### Computed mean nearest-neighbour distance, density and maximum atomic spin moment for crystals of space group Pm

The table below holds the mean nearest-neighbour distance, density and maximum atomic spin moment of 12 crystals of space group Pm. All values were calculated with PBEsol in the unnamed plane-wave code.

```
crystal      mean nearest-neighbour distance (Å)  density (g/cm³)  max. spin moment of an atom (μB)
VSiN2F2                                     1.69             3.07                             0.664
VGeN2F2                                     1.91             4.53                             0.740
VSnN2F2                                     1.98             5.30                             0.693
MgZnCdCuO4                                  1.98             5.42                             0.567
Zn3CoO4                                     1.96             5.67                             2.222
Ba2VBiO6                                    2.04             5.77                             0.297
Cd3CoO4                                     2.04             6.49                             2.306
MnCo3B4                                     1.95             7.45                             1.196
Hf2TiMoO8                                   2.01             8.09                             1.000
Co3NiCu4                                    2.44             9.36                             1.675
MnCo2Ni6Pd3                                 2.47             9.93                             3.405
Cr2Pd3Pt5                                   2.70            16.17                             2.352
```

A larger maximum atomic spin moment mostly goes with a higher density. An exception is VGeN2F2: its maximum atomic spin moment is larger than that of Ba2VBiO6 (0.740 μB against 0.297 μB), yet its density is lower (4.53 g/cm³ against 5.77 g/cm³). No crystal in the table exceeds the maximum atomic spin moment of MnCo2Ni6Pd3 (3.405 μB), and none falls below that of Ba2VBiO6 (0.297 μB).